**Elastic constant C12, minimum optical phonon frequency and density in crystals that contain iron**

The elastic constant C12, minimum optical phonon frequency and density of 8 crystals that contain iron were calculated with EAM, using LAMMPS 22 Jul 2025, and are collected in the table. Mean atomic masses were determined from the formulas and are not computed results.

\begin{tabular}{lrrrrr}
\hline
crystal & structure & C12 (GPa) & min. optical phonon at Γ (cm⁻¹) & mean atomic mass (u) & density (g/cm³) \\
\hline
FeCo2Ni & P4/mmm & 144.9 & 202 & 58 & 8.61 \\
AlFeCo2 & P4/mmm & 130.7 & 188 & 50 & 6.82 \\
FePd2Pt & Heusler & 193.7 & 150 & 116 & 14.06 \\
Fe2CoNi5 & P4/mmm & 56.4 & 112 & 58 & 8.66 \\
Fe4CoNi2Pt & P4/mmm & 149.2 & 106 & 74 & 10.72 \\
Fe7Pt & Im-3m & 172.7 & 103 & 73 & 10.55 \\
FePd & NiAs type & 157.2 & 57 & 81 & 10.12 \\
Fe2Ni3 & P-3m1 & 162.6 & 25 & 58 & 8.75 \\
\hline
\end{tabular}

With 193.7 GPa, FePd2Pt shows the highest elastic constant C12 of the crystals listed, whereas Fe2CoNi5 shows the lowest elastic constant C12, 56.4 GPa. Across the table, elastic constant C12 and density tend to increase together: crystals with a higher elastic constant C12 mostly have a higher density. The tendency does not hold for Fe2Ni3 relative to Fe4CoNi2Pt: with 162.6 GPa against 149.2 GPa, Fe2Ni3 has the higher elastic constant C12, but its density of 8.75 g/cm³ is lower than that of Fe4CoNi2Pt, 10.72 g/cm³. Separating the 4 crystals that contain cobalt from the others gives mean elastic constant C12 values of 120.3 GPa and 171.5 GPa, respectively.